**Computed band gap, mean nearest-neighbour distance and surface energy for films that contain lead**

Here are 6 films that contain lead, each with its band gap, mean nearest-neighbour distance and surface energy. The numbers come from calculations with PBE, run in SIESTA.

| crystal | crystal structure | film | band gap (eV) | mean nearest-neighbour distance (Å) | surface energy (J/m²) |
|---|---|---|---|---|---|
| NbCoPb(110) | half-Heusler | 10.6 Å | 0.00 | 2.5322 | 1.83 |
| PbF2(111) | fluorite | 13.8 Å | 4.20 | 2.5353 | 0.28 |
| PbSnS2(10-10) | R-3m | 7.3 Å | 0.79 | 2.7219 | 0.36 |
| LiCuPb(11-20) | P6_3/mmc | 9.3 Å | 0.00 | 2.7674 | 0.72 |
| Pb2SeS(100) | Pmmn | 4.3 Å | 1.74 | 2.7881 | 0.23 |
| Pb2TeS(110) | P4/mmm | 6.3 Å | 1.00 | 2.9048 | 0.10 |

As a rule, the surface energy is lower where the band gap is larger. PbF2(111) and Pb2TeS(110) go against this tendency. PbF2(111) has the larger band gap, 4.20 eV against 1.00 eV. Yet its surface energy is higher, 0.28 J/m² against 0.10 J/m².